Values of mean nearest-neighbour distance, formation energy and density for 10 crystals that contain aluminium follow. They were calculated with rev-vdW-DF2 in VASP. The mean atomic mass column comes from the formula alone.

| crystal | structure | mean nearest-neighbour distance (Å) | formation energy (eV/atom) | density (g/cm³) | mean atomic mass (u) |
|---|---|---|---|---|---|
| AlFeCl2O2 | Pmm2 | 2.041 | −1.81 | 3.337 | 30.95 |
| Lu2AlAuSe5 | P3m1 | 2.687 | −1.08 | 7.529 | 107.64 |
| ScAlBN3 | P3m1 | 1.805 | −0.94 | 3.607 | 20.79 |
| Li2AlGaI8 | I-42m | 2.698 | −0.88 | 4.479 | 93.82 |
| Sc2AlB3N6 | P3m1 | 1.795 | −0.62 | 3.045 | 19.45 |
| AlAgSb2Se5 | P3m1 | 2.737 | −0.35 | 6.018 | 85.91 |
| AlGa5As6 | P3m1 | 2.472 | −0.34 | 4.897 | 68.76 |
| Al2Ge2Te5 | P-3m1 | 2.859 | −0.24 | 5.685 | 93.02 |
| AlSb2PTe5 | P3m1 | 2.939 | −0.04 | 6.017 | 104.39 |
| AlB2As3 | Fmm2 | 2.021 | 0.44 | 3.519 | 45.56 |

On the whole, the mean atomic mass is higher where the density is higher. AlAgSb2Se5 is an exception: its density is higher than that of Li2AlGaI8 (6.018 g/cm³ against 4.479 g/cm³), yet its mean atomic mass is lower (85.91 u against 93.82 u). Although its atoms are heavier, Li2AlGaI8 is the less dense of the two. Its volume per atom, 34.786 Å³ against 23.708 Å³ for AlAgSb2Se5, accounts for this.